Using PBEsol in the unnamed plane-wave code, the surface energy and band gap were calculated for 8 films with (010) faces that contain nitrogen, and these values make up the table below.

```
crystal,crystal structure,film,surface energy (J/m²),band gap (eV)
ScInN2(010),Cm,3.5 Å,1.3,1.4
ScAlIn2N4(010),Cm,5.1 Å,1.6,1.0
AlGa3P2N2(010),Cm,5.3 Å,1.1,0.8
Mg2TaN3(010),C2/m,9.2 Å,3.1,0.5
CN(010),Pnnm,13.2 Å,2.1,0.0
Ta2WCN2(010),Amm2,17.5 Å,3.6,0.0
TiMo3N2(010),Imm2,4.2 Å,2.1,0.0
Hf2V2CN3(010),C2/m,6.1 Å,2.8,0.0
```

The surface energy and the band gap appear to be inversely linked, since a higher surface energy generally comes with a smaller band gap in this set. An example that breaks the trend is Mg2TaN3(010), whose surface energy of 3.1 J/m² is higher than the 2.1 J/m² of CN(010), but whose band gap of 0.5 eV is larger than the 0.0 eV of CN(010). Among the 3 crystals that contain carbon, the surface energy averages 2.8 J/m², whereas the other crystals average 1.8 J/m².